### Calculated values of net spin moment per atom, degree of spin polarisation near the Fermi level and Fermi velocity for crystals that contain nickel

The following table gives the net spin moment per atom, degree of spin polarisation near the Fermi level and Fermi velocity for 11 crystals that contain nickel. These values come from r2SCAN+rVV10 calculations carried out in VASP. Prior to these calculations, the structures were relaxed with PBE. The mean atomic mass follows from the formula alone and does not depend on the calculations.

| crystal | mean atomic mass (u) | net moment per atom (μB) | degree of spin polarisation (%) | mean Fermi velocity (×10⁵ m/s) |
|---|---|---|---|---|
| Ni2PdPt (R-3m) | 104.7 | 0.574 | 46 | 5.0 |
| Ni3Au (Fm-3m) | 93.3 | 0.471 | 69 | 3.1 |
| Co2NiPt (Pmmm) | 92.9 | 1.257 | 65 | 3.5 |
| CoNi2Pt (P2/m) | 92.8 | 0.961 | 60 | 3.4 |
| FeNi2Pt (R-3m) | 92.1 | 1.156 | 69 | 3.4 |
| MnFeNiPt (Pmmm) | 91.1 | 2.027 | 34 | 4.7 |
| Co2NiPd (Pmmm) | 70.7 | 1.252 | 69 | 3.3 |
| Mn2ZnNi (P4/mmm) | 58.5 | 2.116 | 37 | 5.2 |
| FeCoNi (Imm2) | 57.8 | 1.776 | 69 | 3.1 |
| FeNi (P4/mmm) | 57.3 | 1.758 | 57 | 5.3 |
| FeNi (R-3m) | 57.3 | 1.764 | 71 | 3.6 |

Crystals with a higher degree of spin polarisation near the Fermi level tend to have a lower Fermi velocity. Compared with MnFeNiPt, FeNi (P4/mmm) has a higher degree of spin polarisation near the Fermi level (57 % against 34 %) but a higher Fermi velocity (5.3 ×10⁵ m/s against 4.7 ×10⁵ m/s), contrary to the trend.